Table of exciton binding energy and refractive index at 589 nm with excitons for crystals of three elements

HSE06+BSE calculations in VASP give the exciton binding energy and refractive index at 589 nm with excitons of the 9 crystals of three elements listed here. Before these calculations, all structures had been relaxed with r2SCAN. The formula alone fixes the mean atomic mass, so it is not a result of the calculations.

| crystal | structure | mean atomic mass (u) | binding energy of the lowest direct exciton (eV) | refractive index at 589 nm, with excitons |
|---|---|---|---|---|
| ZrZnN2 | P3m1 | 46.15 | 0.25 | 2.98 |
| NbGaO4 | P2/c | 37.77 | 0.48 | 2.37 |
| ZrHfO4 | Pc | 55.62 | 0.59 | 2.30 |
| Si5SnN8 | Pm | 26.51 | 0.53 | 2.14 |
| TiSi3O8 | Cmmm | 21.68 | 0.74 | 2.05 |
| Sc2Si2O7 | C2/m | 23.46 | 1.17 | 1.91 |
| Ca4Cl5F3 | Pm | 32.88 | 0.86 | 1.81 |
| LiAlO2 | R-3m | 16.48 | 0.69 | 1.79 |
| Ca3PbF8 | Pm-3m | 39.95 | 1.44 | 1.68 |

In most cases, the crystals with the higher refractive index at 589 nm with excitons have the smaller exciton binding energy. Compare Sc2Si2O7 with LiAlO2: refractive index at 589 nm with excitons 1.91 against 1.79, exciton binding energy 1.17 eV against 0.69 eV. The refractive index at 589 nm with excitons of Sc2Si2O7 is higher, and still its exciton binding energy is larger.